Maximum atomic spin moment and maximum gap near the Fermi level for point defects in crystals that contain nickel

The maximum atomic spin moment and maximum gap near the Fermi level below were calculated for 10 point defects in crystals that contain nickel with HSE06, using VASP 6.6.1. The geometries come from an earlier relaxation with PBEsol.

```
crystal	crystal structure	defect	max. spin moment of an atom (μB)	max. gap near the Fermi level (eV)
BaNiO3	P6_3mc	Au-doped, cell of 30 atoms	0.80	1.281
MgNiO3	R-3	O vacancy, cell of 39 atoms	0.82	2.308
RbNiCl3	P6_3/mmc	Li-doped, cell of 30 atoms	1.57	3.343
NiO	R-3m	Li-doped, cell of 28 atoms	1.65	4.036
Ni2SiO4	spinel	Sb-doped, cell of 28 atoms	1.70	1.055
MgNi4O8	R-3m	Co-doped, cell of 26 atoms	1.71	0.876
Ta2NiO6	P4_2/mnm	Ga-doped, cell of 36 atoms	1.72	3.378
NiAs2O4	P4_2/mbc	As vacancy, cell of 27 atoms	1.73	1.113
MnNiCl4	–	16.7% In, sheet	4.55	3.049
MnNi3F8	P2/m	Mn-on-Ni antisite (site 1 of 2), cell of 24 atoms	4.61	4.241
```

The maximum atomic spin moment does not follow the maximum gap near the Fermi level in any clear way. Maximum atomic spin moment ranges from 0.80 μB for Au-doped BaNiO3 to 4.61 μB for the Mn-on-Ni antisite in MnNi3F8.